For 9 crystals that contain silver, mean nearest-neighbour distance and electronic permittivity were calculated with PBEsol, using the unnamed code. The results are collected below.

```
crystal                    mean nearest-neighbour distance (Å)  electronic relative permittivity
CaAg2O2 (I4_1/amd)                                      2.1049                               6.7
RbAgB2F8 (Amm2)                                         1.6171                               1.9
GaAg2BSe2S2 (C2)                                        2.1579                               8.8
AlAgSeS (I2_12_12_1)                                    2.3607                               6.7
TaAgO3 (cubic perovskite)                               2.1394                               6.7
Ag2SO4 (Fddd)                                           1.7202                               3.8
YAgO2 (P6_3/mmc)                                        2.0906                               5.1
Al2AgAuS4 (P3m1)                                        2.3786                               9.4
LiTaNbAgO6 (R3)                                         1.9744                               6.2
```

Al2AgAuS4 and RbAgB2F8 mark the two ends of the range in electronic permittivity, with 9.4 and 1.9. In general, the mean nearest-neighbour distance increases with the electronic permittivity, though not in every case. The trend does not always hold. GaAg2BSe2S2 has a higher electronic permittivity than AlAgSeS (8.8 against 6.7), yet its mean nearest-neighbour distance is smaller: 2.1579 Å compared with 2.3607 Å.